Minimum optical phonon frequency, maximum zone-centre phonon frequency without LO shift, formation energy and Young's modulus in crystals that contain gold

The table below lists the minimum optical phonon frequency, maximum zone-centre phonon frequency without LO shift, formation energy and Young's modulus of 16 crystals that contain gold, all of which I calculated with PET-OMat-S in UPET.

| crystal | min. optical phonon at Γ (cm⁻¹) | max. phonon at Γ, no LO shift (cm⁻¹) | formation energy (eV/atom) | Young's modulus (GPa) |
|---|---|---|---|---|
| LiAuIr (Imma) | 28.4 | 268.79 | -0.0826 | 128.36 |
| Fe2Ni3Au3 (Pmmm) | 64.0 | 215.37 | 0.1013 | 120.82 |
| Cu2Au3Pd2Si3 (P2/m) | 43.1 | 356.92 | -0.1423 | 96.36 |
| CoAuSn2 (Pmma) | 24.2 | 243.47 | -0.1126 | 90.88 |
| Cu3AuSn4 (C2/m) | 51.5 | 210.73 | -0.0718 | 80.96 |
| CoAuSi2 (Pmn2_1) | 55.2 | 409.70 | -0.1128 | 80.63 |
| Al4NiAu (Cccm) | 52.9 | 344.42 | -0.3394 | 68.98 |
| MnAu5 (Cmmm) | 56.4 | 158.25 | -0.0708 | 60.77 |
| Au4Pd (C2/m) | 67.7 | 156.88 | -0.0766 | 58.57 |
| Al2AuPd (Heusler) | 80.2 | 234.79 | -0.5779 | 56.55 |
| CuAuSb (P4/nmm) | 42.9 | 185.36 | 0.0449 | 54.78 |
| Au4W (I4/m) | 62.5 | 139.19 | 0.3919 | 50.76 |
| InAu10Bi (C2) | 25.7 | 133.90 | -0.0391 | 43.07 |
| InCuAu2Sn2 (Immm) | 22.1 | 143.00 | -0.0953 | 32.13 |
| Au3PdSb (P2/m) | 22.0 | 163.49 | -0.0599 | 31.67 |
| InAu2Sb3 (Imm2) | 18.9 | 154.99 | -0.0213 | 31.43 |

On the whole, the Young's modulus is higher where the maximum zone-centre phonon frequency without LO shift is higher. CoAuSi2 has a higher maximum zone-centre phonon frequency without LO shift than Fe2Ni3Au3 (409.70 cm⁻¹ against 215.37 cm⁻¹), yet its Young's modulus is lower: 80.63 GPa against 120.82 GPa.